## Computed volume per atom and density for crystals of four elements

Here we collect volume per atom and density of 11 crystals of four elements, each value calculated with PET-MAD-S 1.6 using UPET. These calculations do not show whether all of these crystals can be made, and some exist only on paper.

```
crystal     structure  volume per atom (Å³)  density (g/cm³)
K4ScTaCl12       R-3m                  28.7            2.600
Na2Mg2SbAs       Pccm                  24.9            3.231
Na4NbSbAs4       I222                  27.9            3.603
MgZnSeS            Pm                  22.8            3.656
MgIn4HgS8       F-43m                  22.9            4.872
BaCaAg2Si2       Pmm2                  25.4            4.890
AlGa2InAs4        R3m                  24.2            4.978
Ba3ZrTi2O9       Pmm2                  13.7            6.022
Ba2ScNbO6       Fm-3m                  14.0            6.040
BaCaAu2Si2       Pmm2                  24.8            7.001
Zr3Mo3C2N4      P-3m1                  11.7            7.592
```

The density and the volume per atom tend to move in opposite directions: a higher density usually comes with a smaller volume per atom. Compare BaCaAu2Si2 with MgZnSeS: the density of BaCaAu2Si2 is higher (7.001 g/cm³ against 3.656 g/cm³), and still its volume per atom is larger, at 24.8 Å³ against 22.8 Å³. The comparison of BaCaAu2Si2 and MgZnSeS follows from the atomic masses. The atoms of BaCaAu2Si2 average 105 u, those of MgZnSeS only 50 u. With density given by mean atomic mass over volume per atom, BaCaAu2Si2 ends up denser even though its volume per atom is larger.